# Computed lattice parameters a for a set of crystals of space group I-42m that contain tin

With VASP, the lattice parameters a were computed at the PBE+U level for 7 crystals of space group I-42m that contain tin, which are collected in the following table. The mean atomic mass is not a calculated result but follows directly from the chemical formula.

\begin{tabular}{lrr}
\hline
crystal & mean atomic mass (u) & a (Å) \\
\hline
HfV2SnO8 & 43.92 & 4.93 \\
GdRh4Ge4Sn2 & 99.71 & 6.91 \\
EuCo4Sn6 & 100.00 & 6.79 \\
GdIn2Ru4Sn4 & 115.09 & 7.03 \\
GdRu4Sn6 & 115.80 & 6.92 \\
GdOs4Sn6 & 148.22 & 6.93 \\
GdIr4Sn6 & 148.94 & 7.04 \\
\hline
\end{tabular}

A tendency is seen for the mean atomic mass to be higher where the lattice parameter a is larger. One deviation is found for GdRh4Ge4Sn2 and EuCo4Sn6. The lattice parameter a is 6.91 Å for GdRh4Ge4Sn2 and 6.79 Å for EuCo4Sn6, while the mean atomic mass is 99.71 u and 100.00 u, so the mean atomic mass of GdRh4Ge4Sn2 is lower despite its larger lattice parameter a.